# Table of bulk modulus, formation energy and transverse speed of sound for crystals of three elements

Listed here are 14 crystals of three elements together with their bulk modulus, formation energy and transverse speed of sound, as calculated in UPET 0.3.1 at the PET-MAD-S 1.6 level. The mean atomic mass is not a calculated result but follows directly from the formula.

```
crystal            mean atomic mass (u)  bulk modulus (GPa)  formation energy (eV/atom)  transverse speed of sound (km/s)
LiAsSe2 (P4/mmm)                  59.95               61.83                     -0.4862                               2.5
Al4As3P (Pmm2)                    45.46               70.38                     -0.6424                               3.5
Al2AsP (P-6m2)                    39.96               96.05                     -0.3572                               3.0
LaZnHg2 (Heusler)                151.37               67.97                     -0.3862                               0.7
ZnGeTe2 (R-3m)                    98.30               52.63                     -0.1380                               2.2
Rb2LiAu3 (P-3m1)                 128.13               21.00                     -0.3281                               1.2
Ga6AsN5 (P31m)                    46.94              157.53                     -0.4684                               3.8
ZnSn3Te4 (Pm-3m)                 116.49               41.15                     -0.2340                               1.9
Ga2PN (Pmc2_1)                    46.11              118.93                     -0.4129                               3.7
Ru2SiGe (Heusler)                 75.71              216.64                     -0.4275                               3.5
YIn5N6 (P31m)                     62.25              130.11                     -0.3795                               2.7
BaClF (P4/nmm)                    63.93               44.88                     -3.6670                               2.1
GaB2P3 (Imm2)                     30.71              130.83                     -0.3609                               5.3
LaZr3Si4 (Pm)                     65.62              107.64                     -0.8284                               3.5
```

The bulk modulus and the transverse speed of sound tend to go up and down together across the table. Al4As3P and YIn5N6 run against this trend. The transverse speed of sound of Al4As3P is higher (3.5 km/s versus 2.7 km/s), while its bulk modulus is lower (70.38 GPa versus 130.11 GPa). Comparing BaClF with LaZnHg2 gives a further exception. Although the transverse speed of sound is higher for BaClF (2.1 km/s) than for LaZnHg2 (0.7 km/s), the bulk modulus of BaClF (44.88 GPa) is lower than that of LaZnHg2 (67.97 GPa). The transverse speed of sound is highest for GaB2P3, at 5.3 km/s, and lowest for LaZnHg2, at 0.7 km/s.